### Calculated work function, mean nearest-neighbour distance and surface energy of films that contain nickel

This table gives the work function, mean nearest-neighbour distance and surface energy of 6 films that contain nickel. All values were calculated with PBE using VASP.

```
crystal       crystal structure    film  work function (eV)  mean nearest-neighbour distance (Å)  surface energy (J/m²)
Ni3Bi4(001)                C2/m   5.5 Å                3.88                                 2.66                   0.20
AlNi2Sb(110)               Pmm2   7.2 Å                4.40                                 2.45                   0.61
In3Ni2(0001)              P-3m1  16.1 Å                4.16                                 2.67                   1.00
Ni3Sb(100)                 Pmmn   4.3 Å                4.53                                 2.53                   1.13
Ni2Ge(10-10)           P6_3/mmc   3.5 Å                4.55                                 2.36                   1.45
CoNiSi2(010)             Pmn2_1   5.2 Å                4.93                                 2.28                   2.47
```

- The smallest mean nearest-neighbour distance in this set is that of CoNiSi2(010) (2.28 Å), and the largest is that of In3Ni2(0001) (2.67 Å).
- The work function and the mean nearest-neighbour distance mostly move in opposite directions in this table: a larger work function usually goes with a smaller mean nearest-neighbour distance.
- For In3Ni2(0001) and Ni3Bi4(001), the trend is reversed: In3Ni2(0001) has the larger work function of the two (4.16 eV and 3.88 eV), but the mean nearest-neighbour distance of In3Ni2(0001) (2.67 Å) is larger than that of Ni3Bi4(001) (2.66 Å).